### Calculated values: effective hole mass and band gap of crystals that contain cadmium

The table lists the calculated effective hole mass and band gap of 7 crystals that contain cadmium, obtained with LDA in GPAW. The calculations use structures previously relaxed with rev-vdW-DF2. The mean atomic mass follows from the formula and is not a calculated result.

\begin{tabular}{lrrr}
\hline
crystal & mean atomic mass (u) & hole mass (mₑ) & band gap (eV) \\
\hline
CdPbSe2 (P3m1) & 119.39 & 0.71 & 0.8 \\
CdSnI3Br (Cm) & 115.29 & 0.94 & 1.5 \\
CdPb3O4 (P4mm) & 99.75 & 0.85 & 1.3 \\
CdSnIBr3 (Cm) & 99.62 & 1.11 & 1.9 \\
CdSn3O4 (P4mm) & 66.57 & 0.94 & 0.4 \\
CdSnF4 (R-3m) & 51.19 & 2.71 & 2.1 \\
Mg2CdSnO4 (Pm) & 42.97 & 0.54 & 0.5 \\
\hline
\end{tabular}

As a tendency, a larger band gap is found together with a larger effective hole mass. CdSn3O4 runs against this tendency: its effective hole mass is larger than that of CdPbSe2 (0.94 mₑ vs. 0.71 mₑ), but its band gap is smaller (0.4 eV vs. 0.8 eV).